# Formation energy, density and mean nearest-neighbour distance of crystals of space group Amm2

For each of 16 crystals of space group Amm2, we calculated the formation energy, density and mean nearest-neighbour distance with MACE-MPA-0, using MACE.

```
crystal      formation energy (eV/atom)  density (g/cm³)  mean nearest-neighbour distance (Å)
BaSrCu2Ge6                        -0.33             6.10                                 2.70
Ni5CuBi2                           0.12            11.00                                 2.56
ScZr2Ru3P3                        -1.14             7.52                                 2.55
Mg2Zn2TeS3                        -0.94             3.48                                 2.45
Al3CoNi4Si2                       -0.55             6.23                                 2.41
Ti2Co3Si3Ge                       -0.48             6.03                                 2.39
Ni2Pd3PtSi3                       -0.65             9.86                                 2.38
NaBSe2                            -0.46             3.13                                 2.20
K3TaNbSbO9                        -2.37             5.54                                 2.18
Ti4Ta4CN7                         -1.31            10.46                                 2.13
SnPbO3                            -1.53             8.66                                 2.12
Zr2AlTlO6                         -2.73             4.51                                 1.99
ScNbGe2O6                         -2.32             4.40                                 1.95
CuRuBC                             0.40             8.42                                 1.89
LaNiC2                            -0.33             6.61                                 1.88
GePN3                             -0.21             3.95                                 1.70
```

GePN3 and BaSrCu2Ge6 mark the lower and upper limits of the mean nearest-neighbour distance, with 1.70 Å and 2.70 Å respectively. The mean nearest-neighbour distance and the density appear to vary independently here. Although the mean nearest-neighbour distance of Al3CoNi4Si2 (2.41 Å) is close to that of Ni2Pd3PtSi3 (2.38 Å), their density differs clearly, at 6.23 g/cm³ and 9.86 g/cm³.